Table of ionisation energy, band gap and electron affinity for films with (001) faces

We list 16 films with (001) faces in the table below. Each row shows the ionisation energy, band gap and electron affinity of one crystal. These values were computed with PBE in SIESTA.

| crystal | crystal structure | film | ionisation energy (eV) | band gap (eV) | electron affinity (eV) |
|---|---|---|---|---|---|
| Si2Ge(001) | C2/c | 16.2 Å, H-capped | 4.4 | 0.672 | 3.7 |
| MgZn2O3(001) | Immm | 13.5 Å | 5.4 | 0.776 | 4.6 |
| TiCu4S4(001) | I-42m | 21.4 Å | 5.7 | 1.026 | 4.7 |
| MgTiN2(001) | Pnma | 7.1 Å | 4.1 | 1.585 | 2.5 |
| AlGaS3(001) | C2/m | 6.9 Å | 6.4 | 1.932 | 4.5 |
| Hf5Se2O8(001) | – | 13 Å, Se at the surface | 6.2 | 2.053 | 4.2 |
| HfTiO4(001) | P2/c | 10.2 Å | 5.8 | 2.156 | 3.7 |
| TaInO4(001) | – | 8 Å, O at the surface | 6.5 | 2.306 | 4.2 |
| InAuCl2(001) | – | 9 Å, Au at the surface | 6.4 | 2.537 | 3.8 |
| CaS(001) | rock salt | 8.5 Å | 4.7 | 2.567 | 2.1 |
| ZrO2(001) | I4_1/amd | 13.5 Å | 5.6 | 2.946 | 2.6 |
| NaLuO2(001) | I4_1/amd | 7.5 Å | 4.2 | 3.059 | 1.1 |
| HfSiO4(001) | P2_1/c | 10.0 Å | 5.7 | 3.368 | 2.3 |
| Ta2ZnO6(001) | C2 | 5.8 Å | 5.7 | 3.857 | 1.9 |
| BaI2(001) | Pnma | 16.3 Å | 5.9 | 3.999 | 1.9 |
| CaWO4(001) | I4_1/a | 5.8 Å | 7.2 | 4.195 | 3.0 |

The largest band gap belongs to CaWO4(001). The smallest band gap belongs to Si2Ge(001). The table shows a tendency. The electron affinity mostly falls as the band gap grows. InAuCl2(001) and MgTiN2(001) go against this tendency. The band gap of InAuCl2(001) is larger, at 2.537 eV against 1.585 eV. Yet its electron affinity is larger, at 3.8 eV against 2.5 eV. AlGaS3(001) and Si2Ge(001) form another exception. AlGaS3(001) has the larger band gap, at 1.932 eV against 0.672 eV. Yet its electron affinity is larger, at 4.5 eV against 3.7 eV. Compare InAuCl2(001) with CaS(001). Their band gap is close, at 2.537 eV and 2.567 eV. Their electron affinity is clearly different, at 3.8 eV and 2.1 eV. The 3 crystals that contain titanium have a mean band gap of 1.589 eV. The remaining crystals have a mean of 2.636 eV.